Crystals of space group Pm and their formation energy, density and volume per atom

Calculations with the unnamed code at the PBE+D3(BJ) level furnish the formation energy, density and volume per atom of the 18 crystals of space group Pm collected in the following table.

| crystal | formation energy (eV/atom) | density (g/cm³) | volume per atom (Å³) |
|---|---|---|---|
| CrMoO6 | -1.7632 | 3.39 | 14.927 |
| V2W2SeS7 | -0.9231 | 6.19 | 17.272 |
| WMoSe2S2 | -0.8008 | 7.47 | 18.596 |
| NbMo3Se8 | -0.6108 | 6.99 | 20.040 |
| ZrHf2WSe3S5 | -1.1499 | 6.69 | 21.291 |
| W4Te3Se5 | -0.3587 | 9.68 | 21.628 |
| NbSnSe2S2 | -0.6559 | 5.21 | 23.024 |
| Sn2SeS3 | -0.4940 | 4.88 | 23.415 |
| ZrTiTeSe3 | -1.1016 | 5.91 | 23.571 |
| ZrTiTe2Se2 | -1.0037 | 6.18 | 24.730 |
| GaIn3SeS3 | -0.5809 | 4.75 | 25.777 |
| Bi4SeS5 | -0.4728 | 6.88 | 25.957 |
| Sb4Te2Se3S | -0.1998 | 6.10 | 27.541 |
| In3SbTe3Se3 | -0.3081 | 6.48 | 27.812 |
| GaIn2Te2S2 | -0.3487 | 5.19 | 28.271 |
| InBi2SbTe4S2 | -0.3079 | 6.93 | 29.431 |
| Sb4Te3Se3 | -0.1590 | 6.23 | 29.487 |
| In4Te2SeS | -0.3894 | 5.43 | 31.571 |

The formation energy and the volume per atom broadly rise together: where the one is higher, the other is usually larger as well. Compare NbMo3Se8 with ZrTiTeSe3: the formation energy is higher for NbMo3Se8 (-0.6108 eV/atom, against -1.1016 eV/atom), whereas the volume per atom is smaller (20.040 Å³, against 23.571 Å³). Likewise, Sb4Te2Se3S has a higher formation energy than In4Te2SeS (-0.1998 eV/atom and -0.3894 eV/atom respectively), but the volume per atom of Sb4Te2Se3S, at 27.541 Å³, is smaller than that of In4Te2SeS, at 31.571 Å³.